Computed values of maximum atomic spin moment and band gap, crystals of four elements

Listed below are the maximum atomic spin moment and band gap of 9 crystals of four elements, as calculated with PBE0 in the unnamed plane-wave code. All calculations start from structures relaxed beforehand with PBE. Keep in mind that the mean atomic mass comes from the chemical formula, not from the calculations.

| crystal | max. spin moment of an atom (μB) | band gap (eV) | mean atomic mass (u) |
|---|---|---|---|
| ZnFeC2O6 (R-3) | 3.57 | 0.0 | 24 |
| FeCuC2O6 (R-3) | 4.06 | 1.3 | 24 |
| FeAgC2O6 (R-3) | 4.12 | 3.2 | 28 |
| Sr2NiMoO6 (I4/m) | 1.73 | 3.8 | 43 |
| Li2CuMo2O8 (P-1) | 0.75 | 4.0 | 31 |
| Sr2NiTeO6 (I4/m) | 1.73 | 4.0 | 46 |
| Li2CuW2O8 (P-1) | 0.77 | 4.2 | 44 |
| HfZnFe2O6 (R3) | 3.97 | 4.4 | 45 |
| Sr2NiWO6 (I4/m) | 1.74 | 4.7 | 51 |

In most cases, the crystal with the larger band gap also has the higher mean atomic mass. An exception: Li2CuW2O8 has a band gap of 4.2 eV and Sr2NiTeO6 one of 4.0 eV, so the band gap of Li2CuW2O8 is larger. Even so, the mean atomic mass of Li2CuW2O8 (44 u) is lower than that of Sr2NiTeO6 (46 u). Splitting the table helps here: the 3 crystals that contain carbon have an average band gap of 1.5 eV, the other crystals one of 4.2 eV. Bear in mind that some of these crystals exist only on paper, and calculations like these don't show which ones can be made.